The table lists maximum shift of a host atom, defect formation energy and outward shift of the neighbours for 15 aluminium vacancies, all calculated at the MACE-MPA-0 level with MACE 0.3.16.

| crystal | crystal structure | defect | max. shift of a host atom (Å) | defect formation energy (eV) | mean outward shift of neighbours (Å) |
|---|---|---|---|---|---|
| AlCu | R-3m | Al vacancy, cell of 31 atoms | 0.1 | 0.84 | -0.03 |
| CsAlO2 | Fd-3m | Al vacancy, cell of 31 atoms | 1.0 | 12.16 | 0.26 |
| Al7GaN8 | Cm | Al vacancy (site 6 of 7), cell of 31 atoms | 0.3 | 8.84 | 0.24 |
| MnAlGe | P4/nmm | Al vacancy, cell of 23 atoms | 0.1 | 1.72 | -0.02 |
| AlAs | zinc blende | Al vacancy, cell of 53 atoms | 0.2 | 2.32 | -0.22 |
| Al | P6_3/mmc | Al vacancy (site 2 of 2), cell of 47 atoms | 0.0 | 0.66 | -0.04 |
| Al5Ni | Cmmm | Al vacancy (site 1 of 3), cell of 35 atoms | 0.6 | 0.14 | -0.06 |
| Al2GaInO6 | Cm | Al vacancy (4-fold site), cell of 29 atoms | 0.5 | 12.04 | 0.30 |
| InAlN2 | P3m1 | Al vacancy, cell of 35 atoms | 0.4 | 7.96 | 0.29 |
| AlIr | CsCl type | Al vacancy, cell of 63 atoms | 0.1 | 2.42 | 0.02 |
| Al2GaSb3 | P3m1 | Al vacancy (site 3 of 4), cell of 35 atoms | 0.3 | 1.71 | -0.26 |
| Al2GaInN4 | Pm | Al vacancy (site 1 of 2), cell of 31 atoms | 0.4 | 8.18 | 0.37 |
| MgAlInO4 | R3m | Al vacancy, cell of 27 atoms | 0.5 | 10.86 | 0.24 |
| AlIn3O6 | R3 | Al vacancy, cell of 39 atoms | 0.2 | 10.75 | 0.21 |
| Al3Ga2InN6 | Cm | Al vacancy (site 1 of 3), cell of 35 atoms | 0.3 | 8.52 | 0.22 |

Broadly, where the outward shift of the neighbours is larger, the defect formation energy is higher too. The Al vacancy in InAlN2 and the Al vacancy in AlIn3O6 go against this: the Al vacancy in InAlN2 has the larger outward shift of the neighbours (0.29 Å against 0.21 Å), yet its defect formation energy is lower, 7.96 eV against 10.75 eV. The outward shift of the neighbours ranges from -0.26 Å for the Al vacancy in Al2GaSb3 to 0.37 Å for the Al vacancy in Al2GaInN4.

For these neutral defects, energies are taken with atoms exchanged with the pure elements.